# Computed transverse speed of sound and mean nearest-neighbour distance for crystals of three elements

Using the unnamed code with r2SCAN, I obtained the transverse speed of sound and mean nearest-neighbour distance of 9 crystals of three elements, listed in the table below.

```
crystal   structure  transverse speed of sound (km/s)  mean nearest-neighbour distance (Å)
TaRuGe       P4/nmm                             2.395                                 2.61
AlInO3         R-3c                             3.537                                 1.94
Zr2PC         P-3m1                             3.533                                 2.44
VWC          Pmn2_1                             3.726                                 2.04
Si3SnO8        P2/m                             5.779                                 1.81
ScIn3N4       Pm-3m                             3.914                                 2.31
TaNb2Ru3     P4/mmm                             2.325                                 2.71
W2Si3Ge        Amm2                             4.312                                 2.60
Y2AlIn5      I4/mmm                             2.113                                 3.22
```

I obtain the largest mean nearest-neighbour distance for Y2AlIn5, with 3.22 Å, and the smallest for Si3SnO8, with 1.81 Å. Looking at the transverse speeds of sound and mean nearest-neighbour distances together, a higher transverse speed of sound is mostly accompanied by a smaller mean nearest-neighbour distance. For W2Si3Ge and AlInO3, the trend is reversed: W2Si3Ge has the higher transverse speed of sound of the two (4.312 km/s and 3.537 km/s), but the mean nearest-neighbour distance of W2Si3Ge (2.60 Å) is larger than that of AlInO3 (1.94 Å).